**Refractive index, static permittivity and formation energy across crystals of space group P2**

This table lists 7 crystals of space group P2. For each one it gives the refractive index, static permittivity and formation energy. All values were calculated with PBE in VASP 6.6.1.

| crystal | long-wavelength refractive index | static relative permittivity | formation energy (eV/atom) |
|---|---|---|---|
| HfTi3O8 | 2.568 | 69 | −3.16 |
| ZrTiGe2O8 | 2.209 | 22 | −2.36 |
| Hf2SiSnO8 | 2.117 | 21 | −2.76 |
| ZrHfTiGeO8 | 2.195 | 19 | −2.87 |
| HfSi3O8 | 2.008 | 19 | −2.72 |
| MgZnW2O8 | 2.193 | 17 | −2.19 |
| HfSn3O8 | 2.164 | 15 | −2.10 |

Put the formation energy next to the static permittivity. Mostly, when one goes up, the other goes down. Here's an exception. The formation energy of ZrTiGe2O8, −2.36 eV/atom, is higher than the −2.87 eV/atom of ZrHfTiGeO8. Even so, the static permittivity of ZrTiGe2O8 is higher: 22, where ZrHfTiGeO8 has 19. There are 3 crystals here that contain titanium. On average their formation energy is −2.80 eV/atom, against −2.44 eV/atom for the remaining ones.